**Calculated formation energy, density, volume per atom and band gap of crystals that contain arsenic**

The table contains 9 crystals that contain arsenic. For each crystal it shows the formation energy, density, volume per atom and band gap, calculated with HSE06 in the unnamed code.

| crystal | formation energy (eV/atom) | density (g/cm³) | volume per atom (Å³) | band gap (eV) |
|---|---|---|---|---|
| BaMg2As2 (P-3m1) | -1.10 | 4.13 | 26.977 | 1.7 |
| In4AsP3 (P3m1) | -0.33 | 4.94 | 26.359 | 1.1 |
| ZnSnAsP (R3m) | -0.23 | 4.97 | 24.200 | 0.6 |
| Ga2In2AsP3 (Pmm2) | -0.39 | 4.73 | 23.583 | 1.4 |
| GaAlAs2 (I-42d) | -0.54 | 4.46 | 22.946 | 2.1 |
| ZnGeAs2 (I-42d) | -0.24 | 5.25 | 22.777 | 1.0 |
| In5As2PN2 (R3m) | 0.05 | 5.84 | 22.264 | 0.0 |
| Sr2NiCuAs2 (P-6m2) | -0.89 | 5.62 | 22.046 | 0.0 |
| TaMoAs4 (P2/m) | -0.45 | 9.29 | 17.182 | 0.0 |

The band gap and the density tend to move in opposite directions: a larger band gap usually goes with a lower density. The tendency does not hold for GaAlAs2 and BaMg2As2. For GaAlAs2, the band gap is 2.1 eV and the density is 4.46 g/cm³. For BaMg2As2, they are 1.7 eV and 4.13 g/cm³. So GaAlAs2 has the larger band gap but the higher density.